# Comparing crystals of space group I4_1md by volume per atom, minimum optical phonon frequency and elastic constant C13

Using MACE-MPA-0 in MACE, we calculated the volume per atom, minimum optical phonon frequency and elastic constant C13 of 16 crystals of space group I4_1md, and the results are collected in the table below. Mean atomic masses come straight from the formulae rather than from the calculations.

| crystal | volume per atom (Å³) | min. optical phonon at Γ (cm⁻¹) | C13 (GPa) | mean atomic mass (u) |
|---|---|---|---|---|
| HfGeO4 | 11.218 | 86.2 | 135.30 | 52.52 |
| ScTaO4 | 12.213 | 99.8 | 125.58 | 48.32 |
| GePbO4 | 12.261 | 13.2 | 117.37 | 57.30 |
| MnMoB2 | 9.389 | 138.0 | 160.58 | 43.13 |
| VSiO4 | 9.135 | 170.2 | 176.11 | 23.84 |
| NbSiO4 | 10.197 | 30.9 | 170.04 | 30.83 |
| VMoB2 | 9.704 | 133.8 | 155.99 | 42.13 |
| TaAs | 17.453 | 112.5 | 121.74 | 127.94 |
| HfVO4 | 11.604 | 89.5 | 140.35 | 48.90 |
| TiRuO4 | 10.848 | 109.5 | 173.68 | 35.49 |
| TiMoN | 12.153 | 125.8 | 189.64 | 52.61 |
| TiSiO4 | 9.312 | 152.8 | 173.88 | 23.32 |
| IrSnO4 | 11.936 | 100.2 | 151.94 | 62.49 |
| LaTiSi | 23.951 | 70.3 | 64.18 | 71.62 |
| W2Si3Ge | 13.920 | 111.4 | 136.54 | 87.43 |
| WMoB2 | 10.474 | 123.6 | 286.44 | 75.35 |

On the whole, crystals with a larger volume per atom have a lower elastic constant C13, though the rule is not strict. The comparison of TiMoN with VMoB2 goes against the trend. With 12.153 Å³ to 9.704 Å³, TiMoN has the larger volume per atom, but with 189.64 GPa to 155.99 GPa, its elastic constant C13 is the higher of the two. The 4 crystals that contain molybdenum have a mean elastic constant C13 of 198.16 GPa, against 140.56 GPa for the rest. Of all the crystals here, WMoB2 has the highest elastic constant C13, at 286.44 GPa, and LaTiSi the lowest elastic constant C13, at 64.18 GPa.